Maximum atomic spin moments for a set of crystals that contain chromium

The table below lists the maximum atomic spin moments of 10 crystals that contain chromium, as calculated with HSE06 in the unnamed plane-wave code. The crystal structures had been relaxed with PBE before these calculations were made. The mean atomic mass is not a result of the calculations but follows directly from the chemical formula.

```
crystal,mean atomic mass (u),max. spin moment of an atom (μB)
CrAgTe2 (R3m),103.8,3.32
Cr3S4 (C2/m),40.6,3.29
NaCr2S4 (P2/m),36.5,2.79
Ti2Nb3CrN6 (Cm),42.5,2.64
KCrO2 (C2/m),30.8,2.52
CrN (rock salt),33.0,2.51
NaCrO2 (C2/m),26.7,2.49
LiCrO2 (C2/m),22.7,2.45
K4CrPtF12 (R-3m),35.1,1.73
Na4CrPtF12 (R-3m),31.5,1.64
```

The maximum atomic spin moment and the mean atomic mass are seen to rise together in most cases, so that crystals with a larger maximum atomic spin moment tend to show a higher mean atomic mass. Exceptions do occur. For KCrO2, a maximum atomic spin moment of 2.52 μB is found together with a mean atomic mass of 30.8 u, and for K4CrPtF12, a maximum atomic spin moment of 1.73 μB together with a mean atomic mass of 35.1 u. Thus KCrO2 has the larger maximum atomic spin moment, but its mean atomic mass is lower.

Of the crystals listed, CrAgTe2 has the largest maximum atomic spin moment (3.32 μB), while Na4CrPtF12 has the smallest maximum atomic spin moment (1.64 μB). If one element is taken down its group as in LiCrO2 2.45 μB, NaCrO2 2.49 μB, KCrO2 2.52 μB, each step is accompanied by a rise in maximum atomic spin moment. With maximum atomic spin moment values of 3.32 μB and 3.29 μB, CrAgTe2 and Cr3S4 are nearly matched, but the mean atomic mass of CrAgTe2 (103.8 u) differs clearly from that of Cr3S4 (40.6 u).